### Computed values: mean nearest-neighbour distance and basal-plane phonon-limited resistivity at 300 K of crystals that contain platinum

This table holds calculated mean nearest-neighbour distance and basal-plane phonon-limited resistivity at 300 K for 10 crystals that contain platinum. The method was r2SCAN, run in the unnamed plane-wave code.

```
crystal	mean nearest-neighbour distance (Å)	basal-plane phonon-limited resistivity at 300 K (μΩ cm)
CdPt (P4/mmm)	2.85	5
PdPt3 (I4/mmm)	2.78	13
PdPt (P4/mmm)	2.77	9
PdPt2 (I4/mmm)	2.77	11
PtRh (P4/mmm)	2.74	8
Pt2Sn (I4/mmm)	2.71	5
CuPt (P4/mmm)	2.64	6
Nb2Al3Pt (P6_3/mmc)	2.62	31
Pt2Si (I4/mmm)	2.47	5
Ni2Pt2SiGe (P4mm)	2.34	10
```

For CdPt, the mean nearest-neighbour distance is 2.85 Å. No other crystal here reaches that. At the other end stands Ni2Pt2SiGe, with 2.34 Å. No clear trend links the basal-plane phonon-limited resistivity at 300 K to the mean nearest-neighbour distance in these crystals.